# Band gap, work function, density of states near the Fermi level and surface energy of films that contain gallium

Listed below are the band gap, work function, density of states near the Fermi level and surface energy of 9 films that contain gallium, as calculated with PBE in Quantum ESPRESSO.

| crystal | crystal structure | film | band gap (eV) | work function (eV) | DOS within 0.2 eV of the Fermi level (states/eV per atom) | surface energy (J/m²) |
|---|---|---|---|---|---|---|
| Nb3Ga2(100) | P4/mbm | 6.9 Å | 0.000 | 4.2 | 0.912 | 2.451 |
| HfGaRh(10-10) | P-62m | 18.8 Å | 0.000 | 4.2 | 0.632 | 1.951 |
| Ti2AlGa(110) | Pmmm | 9.3 Å | 0.000 | 4.3 | 1.131 | 1.623 |
| MnGaNiAg(110) | P4mm | 4.0 Å | 0.000 | 4.3 | 0.863 | 1.142 |
| TiGaSb(100) | Fdd2 | 6.7 Å | 0.000 | 4.1 | 0.918 | 1.140 |
| Ga2SbP(11-20) | R-3m | 5.6 Å | 0.000 | 4.2 | 0.580 | 0.510 |
| Li2GaPTe(110) | P4/mmm | 7.7 Å | 0.000 | 4.5 | 0.409 | 0.328 |
| NaLiGaH2(110) | I4mm | 4.3 Å | 0.000 | 3.1 | 0.157 | 0.316 |
| GaSe(10-10) | NiAs type | 13.3 Å | 0.000 | 4.8 | 0.358 | 0.291 |

The highest surface energy in the table belongs to Nb3Ga2(100), with 2.451 J/m², and the lowest to GaSe(10-10), with 0.291 J/m². Crystals with a higher density of states near the Fermi level mostly have a higher surface energy as well.

TiGaSb(100) and HfGaRh(10-10) go against this tendency. With a density of states near the Fermi level of 0.918 states/eV per atom, TiGaSb(100) is above HfGaRh(10-10) (0.632 states/eV per atom), while the surface energy of TiGaSb(100), 1.140 J/m², is lower than that of HfGaRh(10-10), 1.951 J/m². A further case that runs against the tendency: Ti2AlGa(110) has a higher density of states near the Fermi level than Nb3Ga2(100) (1.131 states/eV per atom and 0.912 states/eV per atom), and still its surface energy is lower, at 1.623 J/m² compared with 2.451 J/m² for Nb3Ga2(100). The density of states near the Fermi level is almost equal for Nb3Ga2(100) (0.912 states/eV per atom) and TiGaSb(100) (0.918 states/eV per atom). Their surface energy differs clearly, with 2.451 J/m² against 1.140 J/m².